**Elastic constant C44, elastic constant C13 and density computed for a set of crystals of space group P6_3/mmc**

The table lists elastic constant C44, elastic constant C13 and density for 7 crystals of space group P6_3/mmc, calculated with LDA in the unnamed plane-wave code.

| crystal | C44 (GPa) | C13 (GPa) | density (g/cm³) |
|---|---|---|---|
| NbPbS2 | 7 | 29.61 | 7.25 |
| Al | 27 | 61.48 | 2.82 |
| Na2MgZn | 8 | 15.21 | 2.39 |
| Na2MgCd | 6 | 13.89 | 2.94 |
| Na2MgHg | 8 | 15.87 | 4.57 |
| TaPbS2 | 7 | 27.74 | 9.04 |
| ScAlO3 | 143 | 157.80 | 3.97 |

In elastic constant C44, the table spans from Na2MgCd, at 6 GPa, up to ScAlO3, at 143 GPa. In most pairs of crystals, the one with the higher elastic constant C13 also has the higher elastic constant C44. The comparison of NbPbS2 with Na2MgZn runs against the tendency: the elastic constant C13 of NbPbS2 is higher (29.61 GPa against 15.21 GPa), whereas its elastic constant C44 is lower (7 GPa against 8 GPa). The series Na2MgZn 8 GPa, Na2MgCd 6 GPa, Na2MgHg 8 GPa differs in a single element, taken from successive rows of one group, and its elastic constant C44 goes up at some steps and down at others.

Because LDA usually gives slightly smaller volumes than measured, the densities it yields are usually slightly too high.